Crystals that contain tellurium compared by volume per atom, formation energy and density

This table covers 18 crystals that contain tellurium. It shows volume per atom, formation energy and density. Each value is an SCAN result from VASP 6.6.1.

```
crystal     structure  volume per atom (Å³)  formation energy (eV/atom)  density (g/cm³)
SnPb3Te3Se     P4/mmm                  32.4                     −0.3911             7.71
GaInTe2        P4/mmm                  27.6                     −0.2248             6.60
ZnPbTe2         P-4m2                  36.5                     −0.2506             6.00
Sr4Te3S         Pm-3m                  35.3                     −2.0193             4.49
Cd2TeS           P3m1                  29.8                     −0.5759             5.35
Cd4Te3S         Pm-3m                  26.0                     −0.3368             6.91
K3NaTe2         P-4m2                  42.0                     −1.1212             2.60
Ca2TeSe           R3m                  39.3                     −1.7438             3.03
In6TeO12          R-3                  12.3                     −1.7530             7.16
Sr2CaTe3        P-3m1                  35.9                     −1.9167             4.61
ZnCdTe2         P-4m2                  31.4                     −0.4656             5.72
Al2PbTe4         I422                  32.5                     −0.4355             5.64
GeTe              R3m                  26.6                     −0.0443             6.24
LiY3Te2S3       P-62m                  38.5                     −1.5492             3.00
AlAgTe2         I-42d                  30.2                     −0.3879             5.35
Cd3TeSeS         P3m1                  29.4                     −0.6164             5.42
GeSnTeS        P4/mmm                  26.0                     −0.0536             5.60
GeTe        rock salt                  26.2                     −0.0372             6.34
```

SnPb3Te3Se has the highest density in the table, at 7.71 g/cm³. K3NaTe2 has the lowest density, at 2.60 g/cm³. In most cases, the volume per atom is smaller when the density is higher. This is a tendency, not a law. One exception is SnPb3Te3Se compared with GeSnTeS. The density of SnPb3Te3Se is higher (7.71 g/cm³ against 5.60 g/cm³). Its volume per atom, 32.4 Å³, is still larger than the 26.0 Å³ of GeSnTeS. Density depends on two things: mean atomic mass and volume per atom. For SnPb3Te3Se, the volume per atom is larger than for GeSnTeS. Its atoms, however, are heavier on average, 150 u against 88 u. That makes SnPb3Te3Se the denser crystal.